**Numerical results for crystals with the rock-salt structure: Fermi velocity and mean nearest-neighbour distance**

The following table holds the Fermi velocity and mean nearest-neighbour distance of 7 crystals with the rock-salt structure. The values come from calculations in GPAW with PW91.

| crystal | mean Fermi velocity (×10⁵ m/s) | mean nearest-neighbour distance (Å) |
|---|---|---|
| SnAs | 14.49 | 2.899 |
| SnP | 13.70 | 2.794 |
| SnSb | 13.15 | 3.088 |
| NbC | 7.98 | 2.239 |
| ZrB | 6.34 | 2.450 |
| MoC | 5.67 | 2.184 |
| FeO | 3.04 | 2.157 |

Ordering the crystals by Fermi velocity shows that the mean nearest-neighbour distance is generally larger where the Fermi velocity is higher. The tendency does not hold for SnAs compared with SnSb. Although the Fermi velocity of SnAs is higher, at 14.49 ×10⁵ m/s against 13.15 ×10⁵ m/s, its mean nearest-neighbour distance of 2.899 Å is smaller than the 3.088 Å of SnSb. The 3 crystals that contain tin have a mean Fermi velocity of 13.78 ×10⁵ m/s, the others a mean of 5.76 ×10⁵ m/s. The Fermi velocity is highest for SnAs, at 14.49 ×10⁵ m/s, and lowest for FeO, at 3.04 ×10⁵ m/s.